Take 9 crystals that contain manganese. Their formation energy, density and mean nearest-neighbour distance, as listed below, were obtained from PET-OMat-S calculations in UPET. The mean atomic mass is the exception among the columns. It follows from the formula alone.

| crystal | formation energy (eV/atom) | mean atomic mass (u) | density (g/cm³) | mean nearest-neighbour distance (Å) |
|---|---|---|---|---|
| Mn2In2N3Cl3 (P-6m2) | -0.152 | 48.79 | 4.811 | 2.22 |
| MnAlNi2 (Heusler) | -0.421 | 49.83 | 6.871 | 2.50 |
| Mn6Hg2CN (P4/mmm) | -0.041 | 75.68 | 9.662 | 2.17 |
| MnCoPdPt5 (Pmm2) | -0.179 | 149.46 | 16.752 | 2.71 |
| Mn3Cd2Te5 (R3m) | -0.241 | 102.76 | 5.045 | 2.77 |
| Mn7Co (Pmmm) | -0.007 | 55.44 | 8.283 | 2.49 |
| YMn2GeC (Cmcm) | -0.465 | 56.68 | 6.583 | 2.10 |
| VMnAl2B2 (Amm2) | -0.443 | 30.24 | 4.751 | 2.06 |
| TaMn2 (P6_3/mmc) | -0.274 | 96.94 | 12.303 | 2.50 |

MnCoPdPt5 has the highest density here, 16.752 g/cm³. VMnAl2B2 has the lowest, 4.751 g/cm³. The density and the mean atomic mass tend to move together. A higher density usually comes with a higher mean atomic mass. There can be exceptions. Not every pair follows this. For Mn7Co, the density is 8.283 g/cm³, above the 5.045 g/cm³ of Mn3Cd2Te5. But the mean atomic mass of Mn7Co is 55.44 u, which is lower than the 102.76 u of Mn3Cd2Te5. Compare Mn3Cd2Te5 with Mn7Co. The atoms of Mn3Cd2Te5 weigh more on average. But they have more room each: 33.8 Å³ versus 11.1 Å³. Since density is mass per atom over volume per atom, that volume wins out. So Mn3Cd2Te5 ends up less dense.